For 12 sheets that contain manganese, the band gap and maximum atomic spin moment were calculated with PBEsol using VASP 6.6.1, and the results are collected below.

```
crystal	band gap (eV)	max. spin moment of an atom (μB)
MnGeP2Te6	0.00	1.3
MnFeCl4	0.00	4.4
MnH2O2	0.18	4.5
MnS	0.00	1.2
MnCdBrCl3	1.84	4.4
MnFeI4	0.00	4.3
VMn2SbS5	0.00	4.0
Mn2AsPO6	0.97	4.4
Mn2P2Te3S3	0.00	3.9
ZrMnPTe2	0.00	1.8
MgMnBr4	1.60	4.4
VMn2SbSe5	0.00	4.1
```

The maximum atomic spin moment is largest for MnH2O2, at 4.5 μB, and smallest for MnS, at 1.2 μB. In most cases, the larger the maximum atomic spin moment, the larger the band gap.

Compared with MnCdBrCl3, MnH2O2 has a larger maximum atomic spin moment (4.5 μB versus 4.4 μB) and yet a smaller band gap (0.18 eV versus 1.84 eV). For the 3 crystals that contain tellurium, the mean maximum atomic spin moment comes to 2.3 μB. The other crystals average 4.0 μB.